### Results for crystals that contain scandium: volume per atom and band gap

Below: volume per atom and band gap for 20 crystals that contain scandium, as calculated with PBEsol in Quantum ESPRESSO 7.5. Measured band gaps are usually larger than those from PBEsol.

| crystal | volume per atom (Å³) | band gap (eV) |
|---|---|---|
| CsScBr2Cl (P4/mmm) | 29.0 | 0.000 |
| ScGaAsP (R3m) | 24.1 | 0.689 |
| ScP2S4I (P4/mmm) | 23.9 | 0.000 |
| Sc8Te3Se5 (Imm2) | 21.4 | 0.000 |
| Li3Sc (Cu3Au type) | 20.9 | 0.000 |
| Li3Sc (Immm) | 20.2 | 0.000 |
| Sc3TlB (Pm-3m) | 19.8 | 0.000 |
| MgSc2AlAg4 (P4/mmm) | 17.8 | 0.000 |
| ScZrAl6 (Fm-3m) | 16.8 | 0.000 |
| ScTaZnRe (F-43m) | 16.2 | 0.000 |
| LaScO3 (C2/m) | 16.0 | 2.960 |
| Ba2ScBiO6 (R-3) | 14.6 | 1.784 |
| YScGa2N4 (Pm) | 13.4 | 1.712 |
| BaSrScTaO6 (P4/nmm) | 13.4 | 3.150 |
| Sc5B2N7 (R3m) | 11.9 | 1.836 |
| Sc3AlIn2N6 (Pmm2) | 11.2 | 1.037 |
| Sc3GaN4 (I4/mmm) | 10.8 | 0.463 |
| ScHf2TaO8 (I-4) | 10.8 | 3.772 |
| Sc3AlN4 (C2/m) | 10.5 | 0.227 |
| ScAl2B5N8 (Cm) | 7.9 | 2.227 |

The table showed a tendency for the volume per atom to be smaller in crystals whose band gap was larger. One case ran the other way: LaScO3, with the larger band gap (2.960 eV against 0.227 eV for Sc3AlN4), had a volume per atom of 16.0 Å³, larger than the 10.5 Å³ of Sc3AlN4. Mean volume per atom: 10.9 Å³ for the 6 crystals that contain nitrogen, 18.9 Å³ for the others. The volume per atom ranged from 7.9 Å³ for ScAl2B5N8 up to 29.0 Å³ for CsScBr2Cl.